Mean nearest-neighbour distance and surface energy in a set of films that contain nitrogen

All of the numbers in the following table come from calculations with MACE-MPA-0, run in MACE. They give the mean nearest-neighbour distance and surface energy of 19 films that contain nitrogen.

```
crystal            crystal structure    film  mean nearest-neighbour distance (Å)  surface energy (J/m²)
NbN(11-20)                   WC type  14.8 Å                                2.186                   2.40
ZrTiN2(110)                   P4/mmm   6.7 Å                                2.179                   1.35
Sc2InN3(10-10)                 P-3m1  14.0 Å                                2.160                   2.27
YSc2In2N5(100)                  C2/m   4.7 Å                                2.140                   1.76
TaNbN2(11-20)                  P-6m2   8.9 Å                                2.140                   2.00
TaNb5N6(10-10)                 P-62m   4.4 Å                                2.104                   2.53
AlIn5N6(10-10)                  P31m  15.8 Å                                2.054                   1.34
YSc2N3(10-10)                  P-3m1   5.6 Å                                2.044                   2.33
TiMoN(100)                     I-4m2   4.2 Å                                2.037                   1.92
WMo3N4(11-20)                  P-6m2   5.7 Å                                2.034                   1.93
AlGaAsN(11-20)                   R3m   7.2 Å                                2.027                   0.31
ZnSnN2(11-20)                    R3m   8.5 Å                                2.023                   1.06
Ti3NbCN3(010)                     Cm   6.0 Å                                2.019                   2.67
Ti2CN(11-20)                    R-3m   6.0 Å                                2.016                   3.16
TaCr3CN3(11-20)                 P3m1   6.9 Å                                1.948                   1.72
Sc2AlGa3N6(10-10)               P31m  14.8 Å                                1.937                   1.33
YAl2N3(110)                   Cmc2_1   5.0 Å                                1.910                   1.33
Ge3N4(0001)                   P6_3/m   7.7 Å                                1.808                   1.77
MgSiN2(100)                   Pna2_1   7.9 Å                                1.781                   2.01
```

It is worth checking whether the surface energy and the mean nearest-neighbour distance are related, but in this table there is no clear connection between them.